We look at 10 crystals that contain hafnium. Their density, net spin moment per atom and volume per atom were calculated with rVV10. The code was VASP 6.6.1. Mean atomic mass comes from the formula alone. No calculation is needed.

```
crystal,structure,mean atomic mass (u),density (g/cm³),net moment per atom (μB),volume per atom (Å³)
HfV,WC type,115,10.2,0.55,18.745
Hf3Co3Si2Ge,P-6,93,10.4,0.08,14.910
HfVSe4,P-3m1,91,6.4,0.18,23.458
HfVSe2S2,P-3m1,75,5.8,0.19,21.685
HfVSe2S2,P3m1,75,5.7,0.18,21.877
HfVP2,Imm2,73,7.5,0.15,16.175
HfVN2,R3m,64,8.1,0.34,13.193
HfVS4,C2/m,60,4.9,0.17,20.357
HfVS4,P-3m1,60,4.9,0.17,20.390
HfMoN2F2,P-4m2,57,8.3,0.33,11.338
```

The largest net spin moment per atom in the table belongs to HfV. The smallest belongs to Hf3Co3Si2Ge. In this table, density and net spin moment per atom show no clear relation.